Here we list net spin moment per atom and volume per atom for 13 crystals that contain lanthanum. The calculations used PBE and were run in VASP 6.6.1. The column for mean atomic mass is taken from the formula. No calculation was needed for it.

| crystal | net moment per atom (μB) | mean atomic mass (u) | volume per atom (Å³) |
|---|---|---|---|
| LaAl10Fe2 (Cmcm) | 0.0 | 40.03 | 16.08 |
| La2Ga7Co (P-4m2) | 0.0 | 82.48 | 19.80 |
| La12Co6Pb (Im-3) | 0.0 | 117.25 | 27.90 |
| La2Ni5B2 (R-3m) | 0.0 | 65.88 | 13.53 |
| LaYV8B2 (P6/mmm) | 0.0 | 54.75 | 15.54 |
| La2ZnFeRh2 (Pnma) | 0.0 | 100.81 | 20.55 |
| La3Ni8Sn4 (P6_3mc) | 0.0 | 90.74 | 18.16 |
| LaMn12Be (Fm-3c) | 0.0 | 57.66 | 12.33 |
| LaY3Co4Si4 (P4mm) | 0.1 | 62.81 | 18.16 |
| La4Mn5As8 (Amm2) | 0.2 | 84.10 | 20.76 |
| LaZnCrAl3 (Pmma) | 0.4 | 56.21 | 19.19 |
| La2CrFeO6 (P4/mmm) | 0.6 | 48.17 | 11.73 |
| LaCrGe2 (Cmcm) | 0.9 | 84.04 | 21.78 |

Among these crystals, the volume per atom of La12Co6Pb is largest, at 27.90 Å³. The volume per atom of La2CrFeO6 is smallest, at 11.73 Å³. As a rule of thumb, a higher mean atomic mass comes with a larger volume per atom in this table. Some crystals do not follow it. Compare La2Ni5B2 and LaZnCrAl3. La2Ni5B2 has the higher mean atomic mass, 65.88 u against 56.21 u. But its volume per atom is smaller, 13.53 Å³ against 19.19 Å³. Of the crystals listed, 3 contain cobalt. On average their volume per atom is 21.95 Å³. The other crystals average 16.96 Å³.